**A table of minimum direct gap, electron affinity and mean nearest-neighbour distance for films with (100) faces that contain oxygen**

We calculated the minimum direct gap, electron affinity and mean nearest-neighbour distance for 6 films with (100) faces that contain oxygen, using AM05 in SIESTA, and collected the results in the table that follows.

```json
[
  {"crystal": "ZrHfO4(100)", "crystal structure": "P2_1", "film": "10.1 Å", "minimum direct gap (eV)": 3.42, "electron affinity (eV)": 3.5, "mean nearest-neighbour distance (Å)": 2.05},
  {"crystal": "TiSnO4(100)", "crystal structure": "I-4m2", "film": "7.8 Å", "minimum direct gap (eV)": 2.80, "electron affinity (eV)": 4.6, "mean nearest-neighbour distance (Å)": 1.93},
  {"crystal": "Ga3InO6(100)", "crystal structure": "–", "film": "12 Å, In at the surface", "minimum direct gap (eV)": 2.06, "electron affinity (eV)": 4.8, "mean nearest-neighbour distance (Å)": 1.90},
  {"crystal": "Ga2O3(100)", "crystal structure": "–", "film": "12 Å, Ga at the surface", "minimum direct gap (eV)": 2.02, "electron affinity (eV)": 5.1, "mean nearest-neighbour distance (Å)": 1.88},
  {"crystal": "AlGa3O6(100)", "crystal structure": "–", "film": "12 Å, Al at the surface", "minimum direct gap (eV)": 2.36, "electron affinity (eV)": 4.4, "mean nearest-neighbour distance (Å)": 1.87},
  {"crystal": "NbCuO3(100)", "crystal structure": "C2/m", "film": "7.6 Å", "minimum direct gap (eV)": 1.52, "electron affinity (eV)": 4.3, "mean nearest-neighbour distance (Å)": 1.84}
]
```

The minimum direct gap and the mean nearest-neighbour distance go the same way on the whole, in that the larger the one, the larger the other, as a rule rather than without fail. The tendency does not hold for every pair. AlGa3O6(100) has the larger minimum direct gap (2.36 eV against 2.06 eV for Ga3InO6(100)), yet its mean nearest-neighbour distance of 1.87 Å is smaller than that of Ga3InO6(100), at 1.90 Å. Of all the crystals here, the minimum direct gap is largest for ZrHfO4(100) (3.42 eV) and smallest for NbCuO3(100) (1.52 eV).